# Crystals that contain oxygen, calculated minimum optical phonon frequency, maximum zone-centre phonon frequency without LO shift and mean nearest-neighbour distance

Each row gives minimum optical phonon frequency, maximum zone-centre phonon frequency without LO shift and mean nearest-neighbour distance for one of 10 crystals that contain oxygen. The numbers were calculated with PET-OMat-S, using UPET 0.3.1.

```
crystal     structure  min. optical phonon at Γ (cm⁻¹)  max. phonon at Γ, no LO shift (cm⁻¹)  mean nearest-neighbour distance (Å)
MnRu3O8          C2/m                           173.56                                659.48                                1.939
Ti2AlFeO6         R-3                           143.74                                671.68                                1.950
SrCeAlO4         I4mm                           113.04                                656.32                                2.080
Mg2CdCo3O6       P3m1                            68.12                                579.08                                2.159
MgCdWGeO6          R3                            53.05                                788.79                                2.001
WSnO5              Pm                            51.43                                841.94                                1.928
YCoO3            R-3c                           -32.33                                626.98                                1.984
La2VCuO6       P4/mmm                           -89.53                                621.83                                2.077
ZrGe2O6          C222                           -91.94                                959.84                                1.776
HfTiW2O10        Pmm2                          -325.22                                940.04                                1.900
```

Of all entries, Mg2CdCo3O6 has the largest mean nearest-neighbour distance, 2.159 Å. ZrGe2O6 has the smallest one, 1.776 Å. The maximum zone-centre phonon frequency without LO shift and the mean nearest-neighbour distance tend to move in opposite directions. The tendency does not hold for MgCdWGeO6 compared with MnRu3O8. MgCdWGeO6 has the higher maximum zone-centre phonon frequency without LO shift, 788.79 cm⁻¹ against 659.48 cm⁻¹. Its mean nearest-neighbour distance of 2.001 Å is still larger than the 1.939 Å of MnRu3O8.

A negative frequency in the table below is an imaginary one. Its presence tells us the structure cannot stay in this form. Calculations like these do not show which crystals can be made. A few of the crystals listed exist only on paper.